### Results for crystals that contain cadmium: density of states near the Fermi level and degree of spin polarisation near the Fermi level

For 11 crystals that contain cadmium, I calculated the density of states near the Fermi level and degree of spin polarisation near the Fermi level with PBEsol as implemented in Quantum ESPRESSO 7.5. The results are collected in the following table. I should add that these results say nothing about whether each crystal can actually be made. Some have not been made and exist only on paper.

```
crystal             DOS within 0.2 eV of the Fermi level (states/eV per atom)  degree of spin polarisation (%)
Mn2CdGeO6 (P-3m1)                                                         0.3                             7.34
Mn2CdNiSb2 (R3m)                                                          0.5                            13.66
Mn4CdS5 (R-3m)                                                            0.5                            17.27
MnZnCd2O4 (P3m1)                                                          0.1                            58.10
VCdSeO2 (P4/mmm)                                                          0.4                            58.14
CdCoPb2O4 (P4/mmm)                                                        0.6                            58.93
Cd4Fe4CO (Pmmm)                                                           0.9                            65.13
Na2CdFeAs2 (P-4m2)                                                        0.7                            65.74
CdCoO3 (P4/mmm)                                                           0.6                            71.04
CdCoO2 (R-3m)                                                             0.9                            98.14
CdCoO2 (P4/mmm)                                                           1.1                            98.65
```

As a rule, though with some exceptions, I find a higher density of states near the Fermi level for crystals whose degree of spin polarisation near the Fermi level is higher. For MnZnCd2O4 and Mn2CdNiSb2, the trend is reversed: MnZnCd2O4 has the higher degree of spin polarisation near the Fermi level of the two (58.10 % and 13.66 %), but the density of states near the Fermi level of MnZnCd2O4 (0.1 states/eV per atom) is lower than that of Mn2CdNiSb2 (0.5 states/eV per atom). Likewise, CdCoO3 does not follow the trend when compared with Cd4Fe4CO. With a degree of spin polarisation near the Fermi level of 71.04 %, CdCoO3 exceeds the 65.13 % of Cd4Fe4CO, while its density of states near the Fermi level (0.6 states/eV per atom) is lower than the 0.9 states/eV per atom found for Cd4Fe4CO. Separating the 4 crystals that contain manganese from the rest gives mean degrees of spin polarisation near the Fermi level of 24.09 % and 73.68 %, respectively. A similar degree of spin polarisation near the Fermi level does not imply a similar density of states near the Fermi level, as MnZnCd2O4 and CdCoPb2O4 show: their degrees of spin polarisation near the Fermi level are 58.10 % and 58.93 %, their densities of states near the Fermi level 0.1 states/eV per atom and 0.6 states/eV per atom.